# Calculated lattice parameter a, band gap and maximum zone-centre phonon frequency without LO shift of crystals of space group I-4 that contain sulfur

For 12 crystals of space group I-4 that contain sulfur, we report the lattice parameter a, band gap and maximum zone-centre phonon frequency without LO shift as obtained from calculations with HSE06, run in the unnamed plane-wave code.

```
crystal,a (Å),band gap (eV),"max. phonon at Γ, no LO shift (cm⁻¹)"
LiAgB2S4,5.415,3.0,691.1
AlCu2BS4,5.167,3.0,639.0
LiCdAgSiS4,5.513,2.8,524.7
CdCuAgSiS4,5.549,2.1,510.7
AlGaS5,6.961,2.8,484.0
AlGaCu2S4,5.354,2.6,437.8
GeSnS4,5.893,3.3,400.2
Cu2ZnSnS4,5.454,1.4,353.9
ZnAg2SnS4,5.838,1.7,346.3
GaInCu2S4,5.456,1.7,343.2
LiIn2AgS4,5.819,2.4,339.6
In2CuAgS4,5.708,1.3,326.9
```

The band gaps and maximum zone-centre phonon frequencies without LO shift in the table broadly rise together, so that a crystal with a larger band gap usually also has a higher maximum zone-centre phonon frequency without LO shift. One departure from this trend is GeSnS4: its band gap of 3.3 eV is larger than that of LiCdAgSiS4 (2.8 eV), yet its maximum zone-centre phonon frequency without LO shift, 400.2 cm⁻¹, is lower than the 524.7 cm⁻¹ of LiCdAgSiS4. A further exception is LiIn2AgS4, which has a larger band gap than Cu2ZnSnS4 (2.4 eV against 1.4 eV), yet its maximum zone-centre phonon frequency without LO shift, at 339.6 cm⁻¹, is lower than that of Cu2ZnSnS4, which is 353.9 cm⁻¹. Among the crystals listed, the highest maximum zone-centre phonon frequency without LO shift belongs to LiAgB2S4 (691.1 cm⁻¹) and the lowest maximum zone-centre phonon frequency without LO shift to In2CuAgS4 (326.9 cm⁻¹).